The following table gives calculated values for the density of states near the Fermi level, density and mean nearest-neighbour distance of 16 crystals that contain indium. The calculations were carried out in the unnamed code with r2SCAN+rVV10. Only the mean atomic mass is not a calculated quantity here, as it follows from the formula.

| crystal | DOS within 0.2 eV of the Fermi level (states/eV per atom) | density (g/cm³) | mean nearest-neighbour distance (Å) | mean atomic mass (u) |
|---|---|---|---|---|
| AlInO3 (cubic perovskite) | 0.16 | 6.45 | 1.9799 | 38.0 |
| In2CdSnO6 (P-6m2) | 0.09 | 6.80 | 2.0649 | 55.7 |
| CrIn2F4 (I4/mmm) | 0.39 | 5.02 | 2.2224 | 51.1 |
| InBP2 (P-3m1) | 0.32 | 4.61 | 2.3600 | 46.9 |
| Hf2InN (P6_3/mmc) | 0.34 | 12.18 | 2.4462 | 121.5 |
| In2PN (P-3m1) | 0.34 | 6.88 | 2.4866 | 68.7 |
| In3Ni2 (P-3m1) | 0.31 | 8.84 | 2.6197 | 92.4 |
| In3NiPd (P3m1) | 0.29 | 9.12 | 2.6827 | 101.9 |
| In2AuSb3 (Imm2) | 0.41 | 6.75 | 2.7119 | 132.0 |
| InAu4Sn2Sb (I4/mmm) | 0.40 | 11.60 | 2.8029 | 157.7 |
| InAg4Sn2Sb (I4/mmm) | 0.45 | 8.12 | 2.8264 | 113.2 |
| InNiAu2 (I-4m2) | 0.44 | 14.57 | 2.8279 | 141.9 |
| InAu2Pd (I-4m2) | 0.37 | 14.86 | 2.8867 | 153.8 |
| InAg2 (Cmcm) | 0.26 | 9.88 | 2.9158 | 110.2 |
| LaInSb (I4_1md) | 0.36 | 6.77 | 3.0282 | 125.2 |
| LaInPb (I4_1md) | 0.56 | 8.14 | 3.0448 | 153.6 |

In most cases, a crystal whose density of states near the Fermi level is higher also has a mean atomic mass that is higher. Not every crystal fits this picture. For CrIn2F4 the density of states near the Fermi level is 0.39 states/eV per atom, which is higher than the 0.26 states/eV per atom of InAg2, but for InAg2 the mean atomic mass is 110.2 u, and that of CrIn2F4, 51.1 u, is lower. The density of states near the Fermi level ranges from 0.09 states/eV per atom for In2CdSnO6 to 0.56 states/eV per atom for LaInPb.